Calculated band gap, density, formation energy and mean nearest-neighbour distance for crystals that contain scandium

Calculations with LDA in GPAW were carried out for 14 crystals that contain scandium. The table lists the resulting band gap, density, formation energy and mean nearest-neighbour distance.

\begin{tabular}{lrrrrr}
\hline
crystal & structure & band gap (eV) & density (g/cm³) & formation energy (eV/atom) & mean nearest-neighbour distance (Å) \\
\hline
ScAg & CsCl type & 0.00 & 6.8 & -0.333 & 2.8907 \\
ScInAg2 & Heusler & 0.00 & 8.7 & -0.401 & 2.8543 \\
ScAlAg2 & Heusler & 0.00 & 7.2 & -0.405 & 2.7879 \\
ScIn3 & Cu3Au type & 0.00 & 7.7 & -0.418 & 3.1019 \\
ScB2C2 & P4/mbm & 0.00 & 3.5 & -0.452 & 1.6914 \\
ScAuGe & P6\_3mc & 0.00 & 9.8 & -0.844 & 2.6375 \\
ScH2 & fluorite & 0.00 & 3.0 & -0.878 & 2.0259 \\
Y3ScPt4Sb4 & P-43m & 0.62 & 9.9 & -1.243 & 2.7519 \\
Sc3AlN & Pm-3m & 0.00 & 3.6 & -1.282 & 2.3419 \\
ScGaN2 & P4/nmm & 0.26 & 5.8 & -1.314 & 2.0742 \\
Sc2Zn2S5 & P-3m1 & 1.08 & 4.0 & -1.400 & 2.4595 \\
ScSe & rock salt & 0.00 & 5.4 & -1.746 & 2.6697 \\
ScAlN2 & P4/mmm & 0.51 & 4.3 & -1.776 & 2.1260 \\
Sr2ScTaO6 & P4/mmm & 1.31 & 6.5 & -3.520 & 2.1057 \\
\hline
\end{tabular}

The upper end of the formation energy range was -0.333 eV/atom, for ScAg. The lower end was -3.520 eV/atom, for Sr2ScTaO6. A higher formation energy mostly went together with a smaller band gap. Y3ScPt4Sb4 and ScSe went against this trend. Y3ScPt4Sb4 had the higher formation energy of the two (-1.243 eV/atom against -1.746 eV/atom), yet its band gap was larger: 0.62 eV against 0.00 eV. The tendency likewise did not hold for Sc2Zn2S5 and ScAlN2. The formation energy of Sc2Zn2S5 was higher at -1.400 eV/atom, compared with -1.776 eV/atom for ScAlN2, while its band gap was larger, at 1.08 eV compared with 0.51 eV. The 3 crystals that contain silver had a mean formation energy of -0.380 eV/atom, the others one of -1.352 eV/atom.